Values of effective electron mass, minimum direct gap and effective hole mass in a set of crystals of 5 elements

We calculated the effective electron mass, minimum direct gap and effective hole mass of 9 crystals of 5 elements with PBEsol, using VASP, and list them in the following table.

```
crystal,structure,electron mass (mₑ),minimum direct gap (eV),hole mass (mₑ)
BaAlAsO3F2,P-62c,1.7,2.538,5.44
ScNbSiGeO8,I-4m2,2.2,3.412,3.21
Zr2Hf4SiGeO16,P-4m2,0.5,3.870,2.91
NaZnSiHO4,P2_12_12_1,0.4,3.469,2.10
HfSi2Ge4SnO16,C2/m,0.3,2.132,1.50
Na2HgSiTeSe3,Cm,0.1,0.905,0.81
MgScGaSnN4,Pm,0.2,1.220,0.69
CsRbYTlCl6,F-43m,0.7,3.872,0.59
K2SnPbIBr5,Pmmm,0.1,0.570,0.07
```

K2SnPbIBr5 sits at the bottom of the effective hole mass range with 0.07 mₑ, and BaAlAsO3F2 at the top with 5.44 mₑ. A larger effective electron mass mostly goes with a larger effective hole mass, though not in every case. CsRbYTlCl6 runs against this trend: its effective electron mass is larger than that of HfSi2Ge4SnO16 (0.7 mₑ against 0.3 mₑ), yet its effective hole mass is smaller (0.59 mₑ against 1.50 mₑ). For the 5 crystals that contain oxygen, the mean effective hole mass comes to 3.03 mₑ. The other crystals average 0.54 mₑ.